### Computed mean nearest-neighbour distances in a set of crystals that contain arsenic

Listed here are 16 crystals that contain arsenic together with their mean nearest-neighbour distances. The values were computed with PBE in CP2K 2026.2. The mean atomic mass requires no calculation of the kind described here. It is fixed by the formula.

| crystal | mean nearest-neighbour distance (Å) | mean atomic mass (u) |
|---|---|---|
| In6AsP5 (Cm) | 2.59 | 76.6 |
| SiAs2O7 (P2_1/c) | 1.72 | 29.0 |
| GaSbAs2 (P-4m2) | 2.61 | 85.3 |
| SrPd2As2 (P4/nmm) | 2.72 | 90.1 |
| BiAs (R3m) | 2.86 | 142.0 |
| Al3Sb3As4P2 (Cm) | 2.51 | 67.3 |
| AlIn2As2N (Cm) | 2.21 | 70.1 |
| InAs (NiAs type) | 2.90 | 94.9 |
| Al2Ga3As3N2 (Imm2) | 2.12 | 51.6 |
| Sr3BiAs (Pm-3m) | 3.20 | 109.4 |
| ScRh6AsP3 (P-6) | 2.35 | 75.5 |
| In4Sb3As (R3m) | 2.81 | 112.4 |
| Ca2Sc2As2C (P-6m2) | 2.60 | 47.4 |
| Al3As2P (Cm) | 2.43 | 43.6 |
| Al2Ga2Sb3As (R3m) | 2.62 | 79.2 |
| AlGaIn6Sb4As4 (Pm) | 2.68 | 98.3 |

The largest mean nearest-neighbour distance in the table is that of Sr3BiAs, at 3.20 Å, and the smallest is that of SiAs2O7, at 1.72 Å. As a tendency, the crystals whose mean nearest-neighbour distance is larger also show a higher mean atomic mass. An exception is found in Ca2Sc2As2C and ScRh6AsP3: the mean nearest-neighbour distance of Ca2Sc2As2C is larger (2.60 Å against 2.35 Å), but its mean atomic mass of 47.4 u is lower than the 75.5 u of ScRh6AsP3. With a mean nearest-neighbour distance of 2.86 Å, BiAs is close to InAs (2.90 Å). The mean atomic mass of the two is nonetheless quite different, 142.0 u for BiAs and 94.9 u for InAs.